# Films with (10-10) faces that contain nitrogen compared by surface energy and work function

The table lists surface energy and work function for 9 films with (10-10) faces that contain nitrogen, calculated at the LDA level with Quantum ESPRESSO.

| crystal | crystal structure | film | surface energy (J/m²) | work function (eV) |
|---|---|---|---|---|
| Sc2VN3(10-10) | P-3m1 | 5.2 Å | 2.8 | 3.160 |
| ZrMo2N3(10-10) | P6_322 | 13.0 Å | 2.6 | 3.507 |
| ZrTiN2(10-10) | R-3m | 4.5 Å | 3.2 | 4.148 |
| HfTi2CN2(10-10) | P-3m1 | 10.6 Å | 3.5 | 4.206 |
| ScAlN2(10-10) | R-3m | 5.2 Å | 3.2 | 4.284 |
| ZrN(10-10) | NiAs type | 8.2 Å | 2.6 | 3.611 |
| TaMoN2(10-10) | P-3m1 | 7.4 Å | 2.6 | 4.674 |
| MoN(10-10) | NiAs type | 7.5 Å | 1.9 | 4.435 |
| NbN(10-10) | NiAs type | 5.1 Å | 2.7 | 3.817 |

Among these crystals, TaMoN2(10-10) shows the largest work function and Sc2VN3(10-10) the smallest, with 4.674 eV and 3.160 eV. The work function appears unrelated to the surface energy within this set.